Using SevenNet-l3i5 in SevenNet 0.13.0, we calculated the in-plane Young's modulus and mean nearest-neighbour distance of 6 sheets that contain tantalum, which the table below summarizes.

| crystal | in-plane Young's modulus (N/m) | mean nearest-neighbour distance (Å) |
|---|---|---|
| TaNbS4 | 73.32 | 2.479 |
| TaTe2 | 33.21 | 2.811 |
| TaSe2 | 55.65 | 2.615 |
| TaSbC2 | 106.99 | 2.100 |
| TaNb3S8 | 72.68 | 2.481 |
| Ta3NbS8 | 74.55 | 2.481 |

A larger mean nearest-neighbour distance is, in most cases, accompanied by a lower in-plane Young's modulus. Ta3NbS8 departs from this trend. Its mean nearest-neighbour distance is larger than that of TaNbS4 (2.481 Å against 2.479 Å), yet its in-plane Young's modulus is higher (74.55 N/m against 73.32 N/m). The mean nearest-neighbour distance spans from 2.100 Å for TaSbC2 to 2.811 Å for TaTe2.